The table lists the density of states near the Fermi level, substitution energy and distance to the site's neighbours of 9 point defects in crystals that contain phosphorus, calculated with PBEsol in VASP.

| crystal | crystal structure | defect | DOS within 0.4 eV of the Fermi level (states/eV per atom) | substitution energy (eV) | mean distance to neighbours (Å) |
|---|---|---|---|---|---|
| B4PN3 | Pmm2 | Te-doped, cell of 32 atoms | 0.05 | 6.9 | 2.077 |
| Y2PN | R-3m | Ba-doped, cell of 28 atoms | 0.20 | 3.4 | 2.848 |
| HfCu2P2 | P-3m1 | Te-doped, cell of 30 atoms | 0.20 | 1.5 | 2.788 |
| CaCuP | P6_3/mmc | Si-doped, cell of 24 atoms | 0.16 | 1.4 | 2.314 |
| Al2Ga2PN3 | P3m1 | Si-doped, cell of 32 atoms | 0.09 | 1.4 | 2.338 |
| BaPd2P2 | Fmmm | Se-doped, cell of 30 atoms | 0.37 | -0.1 | 2.543 |
| In2SbP | R3m | Te-doped, cell of 28 atoms | 0.12 | -0.1 | 2.880 |
| InBP2 | R3m | Ge-doped, cell of 28 atoms | 0.16 | -0.2 | 2.335 |
| Ga3AsPN | P3m1 | Se-doped, cell of 24 atoms | 0.09 | -0.4 | 2.477 |

- Among these crystals, the substitution energy is highest for Te-doped B4PN3 (6.9 eV) and lowest for Se-doped Ga3AsPN (-0.4 eV).
- Across the table, the distance to the site's neighbours varies without evident dependence on the substitution energy.
- Splitting the table into the 4 crystals that contain nitrogen and the rest gives a mean substitution energy of 2.8 eV for the first group and 0.5 eV for the second.

Each defect is neutral, and its energy counts atoms as exchanged with the pure elements.